Using VASP 6.6.1 with r2SCAN+D3(BJ), the minimum direct gaps were calculated for 15 crystals that contain selenium, and the results are collected below. The geometries were not optimised in these runs but taken from relaxations performed with PBE+D3(BJ). The mean atomic mass is not a calculated result but follows directly from the chemical formula.

| crystal | structure | mean atomic mass (u) | minimum direct gap (eV) |
|---|---|---|---|
| Ga2SeS | R3m | 62.6 | 1.57 |
| Al2TeSe | R3m | 65.1 | 1.81 |
| Sn2SeS3 | Pmn2_1 | 68.8 | 1.10 |
| Bi2SeO5 | Aem2 | 72.1 | 3.21 |
| ZnSe | P4/nmm | 72.2 | 1.99 |
| Sn2Se3S | Pm | 84.4 | 1.02 |
| TeSe5 | C2 | 87.1 | 0.57 |
| SnSe2 | P6_3mc | 92.2 | 0.81 |
| Sb2Se3 | C2/m | 96.1 | 0.37 |
| InSe | P-6m2 | 96.9 | 0.74 |
| Sb2TeSe2 | R-3m | 105.8 | 0.31 |
| Sb4Te3Se3 | Pmn2_1 | 110.7 | 0.57 |
| Bi2Te2Se | R3m | 150.4 | 0.61 |
| HgPbTeSe | P6_3mc | 153.6 | 0.74 |
| HgPbTeSe | R3m | 153.6 | 1.00 |

As a rule, though not without exception, the crystals with a higher mean atomic mass show a smaller minimum direct gap. The tendency does not hold for HgPbTeSe (R3m) and TeSe5. Although HgPbTeSe (R3m) has a higher mean atomic mass (153.6 u, against 87.1 u for TeSe5), its minimum direct gap of 1.00 eV is larger than the 0.57 eV of TeSe5. For the 3 crystals that contain antimony, the minimum direct gap averages 0.42 eV. The remaining crystals average 1.26 eV. In terms of minimum direct gap, Bi2SeO5 (3.21 eV) and Sb2TeSe2 (0.31 eV) mark the two ends of the range. Bi2SeO5 and ZnSe have nearly the same mean atomic mass (72.1 u and 72.2 u) but clearly different values of minimum direct gap (3.21 eV and 1.99 eV).